Calculated Young's modulus, mean nearest-neighbour distance and bulk modulus for crystals that contain nickel

This entry gives Young's modulus, mean nearest-neighbour distance and bulk modulus for 9 crystals that contain nickel. The values come from PET-OMat-S calculations in UPET 0.3.1.

| crystal | structure | Young's modulus (GPa) | mean nearest-neighbour distance (Å) | bulk modulus (GPa) |
|---|---|---|---|---|
| Sc5NiAg4 | P4/mmm | 79.1 | 2.91 | 84 |
| Fe4Ni3Pt | I4/mmm | 233.6 | 2.56 | 171 |
| Ni3Cu3Ir2 | P2/m | 235.1 | 2.52 | 203 |
| Co6Ni5Rh | P3m1 | 235.9 | 2.47 | 192 |
| Fe5Co3Ni2 | P4/mmm | 168.3 | 2.46 | 161 |
| CrNi5 | Cmmm | 249.1 | 2.46 | 191 |
| NiAgP | Pnma | 44.0 | 2.43 | 125 |
| ZrNi2IrSi4 | Pm | 157.0 | 2.38 | 152 |
| ScNi6C2S2 | Pm | 93.0 | 1.98 | 78 |

There is a tendency here. Crystals with a higher bulk modulus usually have a higher Young's modulus. Compare Ni3Cu3Ir2 with CrNi5. Ni3Cu3Ir2 has the higher bulk modulus (203 GPa against 191 GPa), but its Young's modulus is lower (235.1 GPa against 249.1 GPa). The highest Young's modulus is that of CrNi5, at 249.1 GPa. The lowest Young's modulus is that of NiAgP, at 44.0 GPa.